The following table contains the calculated distance to the site's neighbours, substitution energy, change in volume per atom and maximum atomic spin moment for 11 lanthanum-doped crystals. All values were obtained with PBEsol in VASP.

```
crystal    crystal structure                                                               defect  mean distance to neighbours (Å)  substitution energy (eV)  change in volume (%)  max. spin moment of an atom (μB)
YCo4B                 P6/mmm                                           La-doped, cell of 36 atoms                           3.1094                     0.464                 0.791                             1.523
BaSrNiWO6              F-43m                                           La-doped, cell of 40 atoms                           2.7310                    -1.190                -0.174                             1.440
SrHfC3N6                  R3                                           La-doped, cell of 44 atoms                           2.5371                     0.953                 0.455                             0.128
CaH2CClO3               C2/m                                           La-doped, cell of 32 atoms                           2.4904                    -0.055                 2.307                             0.113
GdBi2IO4              P4/mmm                                           La-doped, cell of 32 atoms                           2.4761                     0.104                 1.098                             6.777
ZrHfO4                  Pban                                           La-doped, cell of 24 atoms                           2.4156                     2.836                 4.995                             0.075
CaHF            half-Heusler                                           La-doped, cell of 24 atoms                           2.4129                     1.329                 3.046                             0.240
HfO2                P4_2/nmc  La-doped, +0.5% biaxial strain in the (001) plane, cell of 24 atoms                           2.3684                     3.293                 2.763                             0.077
Hf3TiO8                I-42m                                           La-doped, cell of 24 atoms                           2.3498                     3.117                 5.923                             0.114
MgHfTiO5                C2/m                                           La-doped, cell of 48 atoms                           2.3460                     4.082                 1.935                             0.400
HfSiC2                  P3m1                                           La-doped, cell of 48 atoms                           2.3320                     2.816                 1.537                             0.308
```

Among these crystals, the maximum atomic spin moment reached its maximum of 6.777 μB for La-doped GdBi2IO4 and its minimum of 0.075 μB for La-doped ZrHfO4. On the whole, the maximum atomic spin moment and the change in volume per atom moved in opposite directions: crystals whose maximum atomic spin moment was larger mostly had a smaller change in volume per atom. The trend was broken by La-doped MgHfTiO5 and La-doped SrHfC3N6: although the maximum atomic spin moment was larger for La-doped MgHfTiO5 (0.400 μB) than for La-doped SrHfC3N6 (0.128 μB), the change in volume per atom of La-doped MgHfTiO5 was larger, at 1.935 % against 0.455 %. Averaged over the 6 crystals that contain hafnium, the maximum atomic spin moment was 0.184 μB, whereas the average over the rest was 2.019 μB.